The table lists the outward shift of the neighbours, maximum shift of a host atom and defect formation energy of 10 point defects in crystals that contain vanadium, calculated with PET-OMat-S in UPET.

| crystal | crystal structure | defect | mean outward shift of neighbours (Å) | max. shift of a host atom (Å) | defect formation energy (eV) |
|---|---|---|---|---|---|
| HfNb2VC4 | R3m | Nb vacancy (site 1 of 2), cell of 31 atoms | 0.02 | 0.1 | 4.7 |
| ScV4N5 | P4/mmm | V vacancy, cell of 29 atoms | 0.13 | 0.2 | 3.3 |
| VWMo2Si8 | I-4m2 | Si vacancy (next to 3 Mo, 5 Si and 2 W), cell of 23 atoms | −0.01 | 0.1 | 2.7 |
| Zr3Hf2VN6 | C2 | Zr vacancy (site 1 of 3), cell of 35 atoms | 0.06 | 0.1 | 2.5 |
| MgVPBr | P4/mmm | P vacancy, cell of 31 atoms | 0.34 | 0.5 | 2.2 |
| VMoN2 | P6_3/mmc | N vacancy, cell of 31 atoms | 0.02 | 0.0 | 2.2 |
| V3Si | Pm-3n | V vacancy, cell of 31 atoms | 0.02 | 0.1 | 1.8 |
| VMnB4 | Pmmm | Mn vacancy, cell of 23 atoms | −0.03 | 0.0 | 1.3 |
| VPt2Si3 | Pmc2_1 | Pt-on-V antisite, cell of 24 atoms | 0.03 | 0.2 | 0.7 |
| VFeCoSi | F-43m | Co-on-Fe antisite, cell of 32 atoms | 0.02 | 0.0 | 0.1 |

In general, the maximum shift of a host atom is larger where the outward shift of the neighbours is larger. The N vacancy in VMoN2 departs from this tendency: its outward shift of the neighbours is larger than that of the Si vacancy in VWMo2Si8 (0.02 Å against −0.01 Å), yet its maximum shift of a host atom is smaller (0.0 Å against 0.1 Å). The outward shift of the neighbours ranges from −0.03 Å for the Mn vacancy in VMnB4 to 0.34 Å for the P vacancy in MgVPBr.